The following table gives calculated values of volume per atom, shear modulus and minimum optical phonon frequency for 10 crystals that contain aluminium. All values were obtained with MACE-MPA-0+D3(BJ) in MACE.

| crystal | structure | volume per atom (Å³) | shear modulus (GPa) | min. optical phonon at Γ (cm⁻¹) |
|---|---|---|---|---|
| Al4GeO8 | C2/m | 10.01 | 97 | 159 |
| YScAl2O6 | P-3m1 | 11.10 | 88 | 123 |
| ScAlIn2N4 | P-42m | 13.83 | 49 | 106 |
| Al2BSbAs2 | Imm2 | 21.01 | 33 | 93 |
| Al5GaAs4P2 | Cm | 21.83 | 38 | 83 |
| Al3Ga3P5N | Cm | 18.50 | 39 | 81 |
| Al4SbAs2P | P3m1 | 23.40 | 33 | 53 |
| Al2GaIn3N6 | P3m1 | 13.16 | 59 | 47 |
| ScAl2InS6 | Cm | 20.42 | 25 | 46 |
| Al5GaN6 | R32 | 9.91 | 118 | −30 |

Crystals with a larger volume per atom tend, on the whole, to have a lower shear modulus. One departure concerns Al5GaAs4P2 and ScAl2InS6. With a volume per atom of 21.83 Å³, Al5GaAs4P2 exceeds ScAl2InS6 (20.42 Å³), while its shear modulus, at 38 GPa, is higher than that of ScAl2InS6, at 25 GPa. The volume per atom ranges from 9.91 Å³ for Al5GaN6 to 23.40 Å³ for Al4SbAs2P.

A negative phonon frequency in the table stands for an imaginary one. It follows that the corresponding structure is not stable in this form. A calculation of this type says nothing about whether a given crystal can be made, and some of those listed here exist only on paper.